# Calculated surface energy and mean nearest-neighbour distance of films that contain silicon

For each of 9 films that contain silicon, the table lists the surface energy and mean nearest-neighbour distance. These are computed values, obtained with rigid-ion Morse as implemented in LAMMPS.

```
crystal	crystal structure	film	surface energy (J/m²)	mean nearest-neighbour distance (Å)
SiO2(0001)	P3_221	7.3 Å	2.562	1.537
Al4SiO8(001)	C2/m	7.4 Å	2.360	1.739
Si3GeO8(001)	Immm	9.2 Å	1.938	1.744
SiGeO4(010)	Cmmm	12.3 Å	1.851	1.778
TiSiO4(010)	Cmmm	15.6 Å	1.721	1.812
SnSiO4(010)	P2_1/c	9.1 Å	1.642	1.740
Zn2SiO4(010)	Pbam	14.1 Å	1.624	1.844
MgSiO3(001)	C2/c	9.9 Å	1.549	1.659
ZrSiO4(110)	F-43m	8.8 Å	1.489	1.665
```

- In this table, the mean nearest-neighbour distance and the surface energy show no clear relation.
- The surface energy ranges from 1.489 J/m² for ZrSiO4(110) to 2.562 J/m² for SiO2(0001).
- The mean nearest-neighbour distance hardly differs between Al4SiO8(001) (1.739 Å) and SnSiO4(010) (1.740 Å), while the surface energy does: 2.360 J/m² for Al4SiO8(001), 1.642 J/m² for SnSiO4(010).